Crystals that contain sulfur: minimum direct gaps

The minimum direct gaps given here for 10 crystals that contain sulfur are computed values. They come from LDA calculations carried out with GPAW with local orbitals. Before these calculations, all structures had been relaxed with r2SCAN. Unlike the other columns, the mean atomic mass is not computed. It is fixed by the composition.

```
crystal       structure  mean atomic mass (u)  minimum direct gap (eV)
PbS           rock salt                   120                    0.356
Ga2Se2S              Cm                    66                    0.489
ZnCd2Se2S            Cm                    80                    0.555
ZnCd5SeS5            Cm                    72                    0.800
In2S3             P-3m1                    65                    1.004
MgCd5SeS5            Cm                    69                    1.005
AgHgAsS3             Cc                    80                    1.186
Zn3CdSeS3           R3m                    60                    1.280
Ga2S3              Imm2                    47                    1.326
Mg2BeCd2HgS6         Pm                    56                    1.388
```

The minimum direct gap of Mg2BeCd2HgS6 is the largest in this set, at 1.388 eV. At the other end, PbS has a minimum direct gap of 0.356 eV. In this table, the mean atomic mass mostly falls as the minimum direct gap rises. A few crystals may depart from this. AgHgAsS3 and Ga2Se2S run against this trend. AgHgAsS3 has the larger minimum direct gap (1.186 eV against 0.489 eV). Yet its mean atomic mass is higher, at 80 u against 66 u. These calculations say nothing about whether all the crystals can be made. A few of them exist only on paper.